## Surface energy and band gap in films that contain antimony

None of the numbers in this table were measured. They are the surface energy and band gap of 13 films that contain antimony, computed with HSE06 in VASP 6.6.1.

\begin{tabular}{lrrrr}
\hline
crystal & crystal structure & film & surface energy (J/m²) & band gap (eV) \\
\hline
RhSbS(001) & P2\_13 & 12.0 Å & 1.08 & 0.81 \\
Ga4CdSb4S(11-20) & R3m & 4.3 Å & 0.39 & 1.81 \\
GaAlSb2(110) & I-42d & 13.0 Å & 0.58 & 1.19 \\
ZnAlSbTe(11-20) & R3m & 4.3 Å & 0.37 & 2.52 \\
Li9BiSb2(001) & Immm & 20.8 Å & 0.55 & 1.19 \\
AgSbS(100) & Pnma & 18.5 Å & 0.20 & 0.95 \\
RbGaSbH(11-20) & P3m1 & 10.9 Å & 0.36 & 2.00 \\
GaCdSbSe(11-20) & R3m & 19.4 Å & 0.39 & 1.35 \\
Sr2MgSb2(110) & Cmc2\_1 & 9.2 Å & 0.79 & 1.22 \\
Mg2SbN3(100) & Cmc2\_1 & 5.1 Å & 1.38 & 2.42 \\
Al3Ga3Sb2As3P(010) & Cm & 18.4 Å & 0.63 & 1.34 \\
Al2Ga3SbP4(11-20) & R3m & 7.9 Å & 0.70 & 1.55 \\
Al4Sb2AsP(010) & Cm & 4.1 Å & 0.56 & 2.36 \\
\hline
\end{tabular}

Among these crystals, no consistent link between the surface energy and the band gap stands out. Of all the crystals in the table, ZnAlSbTe(11-20) has the largest band gap, at 2.52 eV, and RhSbS(001) has the smallest, at 0.81 eV.